The values of minimum direct gap, electron affinity and ionisation energy shown here for 7 single layers were obtained from calculations with HSE03, run in the unnamed plane-wave code. The calculations start from structures that had previously been relaxed with PBEsol.

<table>
<tr><th>crystal</th><th>minimum direct gap (eV)</th><th>electron affinity (eV)</th><th>ionisation energy (eV)</th></tr>
<tr><td>TiS2</td><td>0.9</td><td>5.6</td><td>6.00</td></tr>
<tr><td>MgZnBr4</td><td>4.8</td><td>3.1</td><td>7.82</td></tr>
<tr><td>WSeS</td><td>2.1</td><td>3.6</td><td>5.64</td></tr>
<tr><td>MgCdBr4</td><td>4.6</td><td>3.3</td><td>7.82</td></tr>
<tr><td>MgHgBr4</td><td>3.1</td><td>4.5</td><td>7.53</td></tr>
<tr><td>HfSeS</td><td>1.6</td><td>5.6</td><td>7.08</td></tr>
<tr><td>MoSeS</td><td>2.0</td><td>3.9</td><td>5.88</td></tr>
</table>

The 4 crystals that contain sulfur have a mean electron affinity of 4.7 eV, compared with 3.6 eV for the others. There is a general tendency for a larger electron affinity to go with a smaller minimum direct gap. The comparison of MgHgBr4 with WSeS runs against the tendency: the electron affinity of MgHgBr4 is larger (4.5 eV against 3.6 eV), whereas its minimum direct gap is larger (3.1 eV against 2.1 eV).